Calculations with CHGNet 0.3.0, carried out in the chgnet package, provide the mean nearest-neighbour distance and density of the 17 crystals that contain phosphorus listed below.

| crystal | structure | mean nearest-neighbour distance (Å) | density (g/cm³) |
|---|---|---|---|
| Al3InP4 | Amm2 | 2.401 | 3.0 |
| ZrHfW2P4 | Pmm2 | 2.515 | 9.7 |
| Li2FeCoP2 | P-4m2 | 2.308 | 4.1 |
| Ga3AsP2 | P3m1 | 2.384 | 4.4 |
| AlGa2P3 | I-4m2 | 2.383 | 3.4 |
| GaInP2 | P-4m2 | 2.427 | 4.4 |
| Al6Sb3As2P | Cm | 2.479 | 3.8 |
| TaVP2O10 | Amm2 | 1.651 | 3.9 |
| GdP | rock salt | 2.857 | 6.7 |
| Fe2PO5 | I4_1/amd | 1.729 | 3.9 |
| Li2MgPbP2O8 | P-3 | 1.746 | 4.6 |
| Al3Ga4As6P | R3m | 2.459 | 4.3 |
| Cd4P6ICl | C2 | 2.455 | 4.5 |
| MnFe4B2P | I4/mcm | 2.080 | 7.2 |
| LaCuPO | P4/nmm | 2.367 | 6.1 |
| In2PN | P3m1 | 2.292 | 5.5 |
| InPO4 | Cmcm | 1.641 | 4.6 |

The density ranges from 3.0 g/cm³ for Al3InP4 to 9.7 g/cm³ for ZrHfW2P4. The values of mean nearest-neighbour distance do not follow those of density in any recognizable pattern here. For the 4 crystals in the table that contain aluminium, the mean density amounts to 3.6 g/cm³. The remaining crystals average 5.4 g/cm³.